**Crystals of space group Pmm2 that contain sulfur: band gaps**

Below are calculated band gaps for 11 crystals of space group Pmm2 that contain sulfur. Method: PBEsol, program: FLEUR. Structures: relaxed earlier with r2SCAN, then used as they were. The mean atomic mass is simply taken from each formula and isn't part of the calculated results.

\begin{tabular}{lrr}
\hline
crystal & band gap (eV) & mean atomic mass (u) \\
\hline
AlCuSeS & 1.000 & 50.4 \\
ScCuSeS & 1.121 & 54.9 \\
BeCdSeS & 1.433 & 58.1 \\
MgCdSeS & 1.522 & 61.9 \\
ZnCdSeS & 0.845 & 72.2 \\
YAgTeS & 0.201 & 89.1 \\
TlCuSeS & 0.000 & 94.7 \\
CdHgSeS & 0.000 & 106.0 \\
SnPb3S4 & 0.378 & 108.6 \\
SnPb3Se2S2 & 0.380 & 120.3 \\
SnPbTeS & 0.000 & 121.4 \\
\hline
\end{tabular}

Splitting the table: 8 crystals contain selenium, and their mean band gap is 0.788 eV, against 0.193 eV for the remaining ones. There is a rough inverse trend. A higher mean atomic mass usually comes with a smaller band gap. MgCdSeS and AlCuSeS go against this. MgCdSeS has the higher mean atomic mass of the two (61.9 u against 50.4 u), yet its band gap is larger: 1.522 eV against 1.000 eV. SnPb3Se2S2 and TlCuSeS are another exception: SnPb3Se2S2 has the higher mean atomic mass (120.3 u against 94.7 u), yet its band gap is larger (0.380 eV against 0.000 eV).